**Notes on volume per atom, Debye temperature and bulk modulus in crystals of space group P4/mmm**

Calculated volume per atom, Debye temperature and bulk modulus for 6 crystals of space group P4/mmm (SG4, VASP).

\begin{tabular}{lrrr}
\hline
crystal & volume per atom (Å³) & elastic Debye temperature (K) & bulk modulus (GPa) \\
\hline
Sc2ZnGa & 18.1 & 387.79 & 85.1 \\
Sc2GaCu & 17.6 & 381.57 & 91.7 \\
Al2RhRu & 13.1 & 543.74 & 217.4 \\
Sc2AlGa & 18.5 & 384.68 & 81.3 \\
Sc2GaAg & 19.0 & 324.83 & 89.4 \\
Al2CoRu & 12.3 & 583.12 & 203.4 \\
\hline
\end{tabular}

Al2RhRu has the highest bulk modulus, at 217.4 GPa. Sc2AlGa has the lowest, at 81.3 GPa. Most crystals with a higher bulk modulus have a smaller volume per atom, but the trend is not strict. Compare Al2RhRu with Al2CoRu: Al2RhRu has the higher bulk modulus (217.4 GPa against 203.4 GPa) but the larger volume per atom (13.1 Å³ against 12.3 Å³). For the 3 entries that contain aluminium, the mean bulk modulus comes to 167.4 GPa, against 88.7 GPa for the others.